## A table of crystals of space group Pmmm and their formation energy, mean nearest-neighbour distance and density

For a first look at crystals of space group Pmmm, the table shows the formation energy, mean nearest-neighbour distance and density of 11 of them, as calculated with PBEsol in VASP. The mean atomic mass in the table is not a result of the calculations. It follows directly from the chemical formula.

| crystal | formation energy (eV/atom) | mean nearest-neighbour distance (Å) | mean atomic mass (u) | density (g/cm³) |
|---|---|---|---|---|
| Zr2TaMoB8 | −0.811 | 2.02 | 45.49 | 8.0 |
| Hf2GaPt | −0.699 | 2.87 | 155.45 | 14.8 |
| Ti2V2PdSi3 | −0.541 | 2.55 | 48.54 | 6.0 |
| ZrTiTa2Si4 | −0.443 | 2.59 | 76.67 | 8.1 |
| YGa2InN4 | −0.362 | 2.25 | 49.90 | 7.0 |
| Al7Rh | −0.260 | 2.68 | 36.47 | 4.0 |
| V2Ni5Pd5 | −0.160 | 2.54 | 77.29 | 10.3 |
| NiCu7Ag2Pt2 | −0.010 | 2.56 | 92.45 | 12.0 |
| Na3Ag3P2 | 0.068 | 2.60 | 56.82 | 3.8 |
| GaIn3P4 | 0.178 | 2.70 | 67.26 | 5.6 |
| Li2HfV | 0.397 | 2.60 | 60.83 | 6.1 |

- Crystals with a higher density mostly have a higher mean atomic mass as well.
- Here is one case that does not fit: the density is 8.0 g/cm³ for Zr2TaMoB8 and 5.6 g/cm³ for GaIn3P4, while the mean atomic mass is 45.49 u for Zr2TaMoB8 and 67.26 u for GaIn3P4, so Zr2TaMoB8 has the lower mean atomic mass of the two.
- Each atom in GaIn3P4 takes up 19.931 Å³, while each atom in Zr2TaMoB8 takes up 9.415 Å³. This difference in volume is why GaIn3P4 is less dense, even with its heavier atoms.
- Of all the crystals in the table, Hf2GaPt has the highest density, 14.8 g/cm³, and Na3Ag3P2 has the lowest, 3.8 g/cm³.